### Calculated mean nearest-neighbour distance and surface energy of films with (001) faces

For 12 films with (001) faces we give the mean nearest-neighbour distance and surface energy. All values were computed with PET-OMat-S using UPET 0.3.1.

| crystal | crystal structure | film | mean nearest-neighbour distance (Å) | surface energy (J/m²) |
|---|---|---|---|---|
| Cu(001) | fcc | 21.7 Å | 2.545 | 1.604 |
| NaTl(001) | Fd-3m | 17.3 Å | 3.308 | 0.319 |
| In(001) | fcc | 21.6 Å | 3.357 | 0.298 |
| Cu2As(001) | P4/nmm | 5.9 Å | 2.585 | 0.628 |
| TaW2Si6(001) | Fmmm | 13.8 Å | 2.595 | 2.007 |
| Al3Ag(001) | C2/m | 14.4 Å | 2.779 | 0.794 |
| ScSe(001) | rock salt | 8.1 Å | 2.653 | 0.257 |
| ZrGeO4(001) | I4_1/a | 10.7 Å | 1.850 | 0.847 |
| GaRu2Bi(001) | P2_1 | 15.2 Å | 2.602 | 0.673 |
| MgO(001) | rock salt | 6.3 Å | 2.118 | 0.897 |
| Co2C(001) | Pnnm | 7.1 Å | 1.858 | 2.495 |
| RhRu2(001) | Cmcm | 4.3 Å | 2.535 | 2.411 |

There is a general tendency for the mean nearest-neighbour distance to decrease as the surface energy increases. TaW2Si6(001) and ZrGeO4(001) go against this: TaW2Si6(001) has the higher surface energy (2.007 J/m² against 0.847 J/m²), yet its mean nearest-neighbour distance is larger (2.595 Å against 1.850 Å). At 2.495 J/m², the surface energy of Co2C(001) is the highest in the table. That of ScSe(001), 0.257 J/m², is the lowest.